**Hydrogen interstitials in crystals that contain oxygen: maximum shift of a host atom and defect formation energy**

Calculations with PET-OMat-S+D3(BJ) in UPET 0.3.1 supplied the maximum shift of a host atom and defect formation energy shown for the 9 hydrogen interstitials in crystals that contain oxygen in this table.

| crystal | crystal structure | defect | max. shift of a host atom (Å) | defect formation energy (eV) |
|---|---|---|---|---|
| LiPdClO6 | P312 | H interstitial, cell of 28 atoms | 0.465 | -1.53 |
| AlIn3O6 | R3 | H interstitial, cell of 41 atoms | 0.234 | 0.71 |
| NbAlPb2O6 | Pmm2 | H interstitial, cell of 31 atoms | 0.220 | 0.75 |
| AlGa2InO6 | R3 | H interstitial, cell of 41 atoms | 0.314 | 0.97 |
| BiBrO | P4/nmm | H interstitial, cell of 25 atoms | 0.472 | 1.17 |
| K6Si2O7 | P2_1/c | H interstitial, cell of 31 atoms | 0.302 | 1.48 |
| MgZnO2 | P3m1 | H interstitial, cell of 37 atoms | 0.739 | 1.50 |
| ZnO | rock salt | H interstitial, cell of 33 atoms | 0.263 | 1.67 |
| ZrO2 | fluorite | H interstitial, cell of 25 atoms | 0.032 | 2.96 |

No consistent pattern links the defect formation energy to the maximum shift of a host atom among these crystals. A near match in maximum shift of a host atom (0.465 Å for the H interstitial in LiPdClO6, 0.472 Å for the H interstitial in BiBrO) does not carry over to the defect formation energy, which is -1.53 eV for the H interstitial in LiPdClO6 and 1.17 eV for the H interstitial in BiBrO. The highest defect formation energy in the set belongs to the H interstitial in ZrO2 (2.96 eV), and the lowest belongs to the H interstitial in LiPdClO6 (-1.53 eV).

The defects are neutral, and their energies refer to atoms exchanged with the pure elements.